For 10 crystals of space group R-3m that contain arsenic, the density and mean nearest-neighbour distance were calculated with r2SCAN+D3(BJ) in VASP 6.6.1. The values are given below. Unlike the other columns, the mean atomic mass is fixed by the formula.

| crystal | density (g/cm³) | mean atomic mass (u) | mean nearest-neighbour distance (Å) |
|---|---|---|---|
| MgGeAs2 | 5.257 | 62 | 2.661 |
| AsP3 | 3.960 | 42 | 2.302 |
| As4Te3 | 6.344 | 97 | 2.772 |
| As2Te2Se | 6.083 | 97 | 2.800 |
| As3P | 5.179 | 64 | 2.383 |
| CdSnAs2 | 7.073 | 95 | 2.810 |
| As | 5.763 | 75 | 2.515 |
| BAs | 5.197 | 43 | 1.905 |
| As4S3 | 4.397 | 57 | 2.511 |
| As4Se3 | 5.574 | 77 | 2.610 |

As a rule, the mean nearest-neighbour distance rises with the density in this table. As and MgGeAs2 run against this. As has the higher density (5.763 g/cm³ against 5.257 g/cm³), but its mean nearest-neighbour distance, 2.515 Å, is smaller than the 2.661 Å of MgGeAs2. A steady rise in the mean nearest-neighbour distance is found down the group in As4S3 2.511 Å, As4Se3 2.610 Å, As4Te3 2.772 Å.